### Crystals of four elements: shear modulus, bulk modulus and volume per atom

Below are 18 crystals of four elements. We calculated their shear modulus, bulk modulus and volume per atom with PET-OMAD-S, using UPET.

```
crystal      structure  shear modulus (GPa)  bulk modulus (GPa)  volume per atom (Å³)
ZrPtSn2Se8        C2/m                   20                  30                 24.88
MgCd7Te5Se3         Cm                   13                  43                 31.63
Sn2Pb6Se7S        Imm2                   21                  44                 27.67
AlGa2In3Sb6         P1                   21                  45                 31.50
Pd2PtSnTe4         P-1                   17                  58                 23.94
ZnCd3SeS3          R3m                   20                  61                 24.04
Zn3CdSeS3         P3m1                   27                  67                 21.25
AlGa7As5P3          Cm                   39                  70                 21.72
Sc2ZnCuSi4       P-4m2                   66                  96                 15.21
ScTaIn2As2        F222                   55                 108                 18.85
Y2AlInN4          P3m1                   30                 124                 15.39
Sc3Ga3WO12          R3                   46                 144                 10.78
Ca2ZnWO6        P2_1/c                   61                 149                 11.56
ScGa3In2N6        P3m1                   65                 152                 13.22
TaVSi2Ge2           Cm                  107                 159                 14.32
V12CdHgGe2        Fm-3                   55                 169                 13.76
Ta2W2Si5Ge3         Pm                  135                 185                 14.43
Ta3Nb2VN6         P321                  164                 286                 10.99
```

MgCd7Te5Se3 has the largest volume per atom in the table, with 31.63 Å³. Sc3Ga3WO12 has the smallest volume per atom, with 10.78 Å³. Crystals with a larger volume per atom tend to have a lower bulk modulus. Compare Ta2W2Si5Ge3 (volume per atom 14.43 Å³, bulk modulus 185 GPa) with Sc3Ga3WO12 (volume per atom 10.78 Å³, bulk modulus 144 GPa). Ta2W2Si5Ge3 has the larger volume per atom, yet the higher bulk modulus. Take the 5 crystals that contain selenium. On average, their volume per atom is 25.89 Å³. The other crystals average 16.59 Å³.